This brief covers 10 sheets that contain hafnium. Their minimum direct gap, electron affinity and ionisation energy were calculated with HSEsol, run in VASP. Each structure had first been relaxed with PBE.

```
crystal	minimum direct gap (eV)	electron affinity (eV)	ionisation energy (eV)
ZrHfSe2S2	1.329	5.2	6.37
HfNb2MoSe4S4	0.506	5.7	6.21
Hf3TeS5	0.851	4.8	5.52
HfSnS4	1.762	6.2	7.28
HfSe2	2.230	4.9	6.15
Hf2Se3S	1.396	4.9	6.28
Hf3SnS8	0.844	6.4	7.20
HfPtSe4	1.563	4.5	6.06
ZrHf2TiS8	1.472	5.4	6.85
HfTeSe	1.291	4.7	5.08
```

As a tendency, a larger electron affinity goes with a higher ionisation energy. Compare HfNb2MoSe4S4 with ZrHfSe2S2: the electron affinity is 5.7 eV against 5.2 eV, so larger for HfNb2MoSe4S4, while the ionisation energy of HfNb2MoSe4S4 is lower, 6.21 eV against 6.37 eV. The largest electron affinity belongs to Hf3SnS8 and the smallest electron affinity to HfPtSe4. The mean electron affinity is 5.5 eV over the 7 crystals that contain sulfur and 4.7 eV over the remainder.